The table reports mean nearest-neighbour distance and surface energy for 13 films that contain tantalum. These values were not measured but calculated, with PBEsol in the unnamed plane-wave code.

\begin{tabular}{lrrrr}
\hline
crystal & crystal structure & film & mean nearest-neighbour distance (Å) & surface energy (J/m²) \\
\hline
ZrTa4C5(100) & C2/m & 9.1 Å & 2.11 & 3.896 \\
TaW(100) & Cmmm & 4.8 Å & 2.65 & 3.727 \\
Ta2WCN2(010) & Amm2 & 4.4 Å & 2.11 & 3.599 \\
Ta2VC3(100) & Immm & 9.2 Å & 2.09 & 3.521 \\
TaNbN(11-20) & P3m1 & 4.6 Å & 2.05 & 2.907 \\
TaNbAsP(010) & Imm2 & 5.1 Å & 2.50 & 2.837 \\
TaMo3N4(010) & C2/m & 4.3 Å & 2.08 & 2.771 \\
Ta6Nb(10-10) & R-3 & 10.6 Å & 2.75 & 2.719 \\
TaSi3C4(11-20) & P3m1 & 6.3 Å & 1.85 & 2.281 \\
ZrTaCu(100) & I4mm & 8.6 Å & 2.70 & 2.260 \\
TiTaSi4(100) & Amm2 & 5.3 Å & 2.49 & 2.161 \\
TaAl3(100) & I4/mmm & 11.5 Å & 2.69 & 2.160 \\
ScHfTaO6(100) & P4\_2nm & 4.8 Å & 1.91 & 1.179 \\
\hline
\end{tabular}

The mean nearest-neighbour distance and the surface energy do not appear to be related in any systematic way here. Values of the mean nearest-neighbour distance range from 1.85 Å for TaSi3C4(11-20) to 2.75 Å for Ta6Nb(10-10). Despite almost equal mean nearest-neighbour distances, 2.11 Å for ZrTa4C5(100) and 2.08 Å for TaMo3N4(010), the two differ markedly in surface energy: 3.896 J/m² against 2.771 J/m².